Computed values for crystals of space group Pmm2 that contain selenium: band gap and mean nearest-neighbour distance

I calculated the band gap and mean nearest-neighbour distance of 19 crystals of space group Pmm2 that contain selenium with r2SCAN, using the unnamed code, and put the results in the table below. The mean atomic mass in the table is taken from the formula and is not a calculation result.

| crystal | mean atomic mass (u) | band gap (eV) | mean nearest-neighbour distance (Å) |
|---|---|---|---|
| Zn4SeS3 | 54.6 | 2.35 | 2.3474 |
| RbScSeO | 56.3 | 0.95 | 2.3558 |
| ZnCdSeS | 72.2 | 1.46 | 2.4358 |
| BeCdTeSe | 82.0 | 1.47 | 2.4462 |
| MgZn2Se3 | 65.3 | 2.21 | 2.4753 |
| Ru2AsSe | 89.0 | 0.00 | 2.4768 |
| Zn3CdSe4 | 78.1 | 1.54 | 2.4785 |
| RbYSeO | 67.3 | 1.20 | 2.4813 |
| MgCdSeS | 61.9 | 2.17 | 2.5149 |
| Nb2SeS | 74.2 | 0.00 | 2.5388 |
| RbCeSeO | 80.1 | 0.51 | 2.5725 |
| Hg4SeS3 | 122.2 | 0.00 | 2.5788 |
| CdHgSeS | 106.0 | 0.33 | 2.5850 |
| MnCd3Se4 | 88.5 | 1.22 | 2.5965 |
| RbLaSeO | 79.8 | 1.49 | 2.6062 |
| HgPbSeS | 129.7 | 0.55 | 2.6819 |
| InAgTeSe | 107.3 | 0.00 | 2.6840 |
| NaLiSb2Se4 | 73.7 | 0.34 | 2.7638 |
| Pb6Te3Se2S | 151.3 | 0.69 | 3.0699 |

Crystals with a larger mean nearest-neighbour distance mostly have a higher mean atomic mass as well, though not in every case. I'd point to NaLiSb2Se4 and Ru2AsSe as one exception. The mean nearest-neighbour distance is 2.7638 Å for NaLiSb2Se4 and 2.4768 Å for Ru2AsSe, while the mean atomic mass is 73.7 u for NaLiSb2Se4 and 89.0 u for Ru2AsSe, so the mean atomic mass of NaLiSb2Se4 is lower despite its larger mean nearest-neighbour distance. Replacing one element by the next one down its group (RbScSeO 2.3558 Å, RbYSeO 2.4813 Å, RbLaSeO 2.6062 Å) raises the mean nearest-neighbour distance every time.

As a caveat, this kind of calculation can't tell which of these crystals can be made, and a few exist only on paper.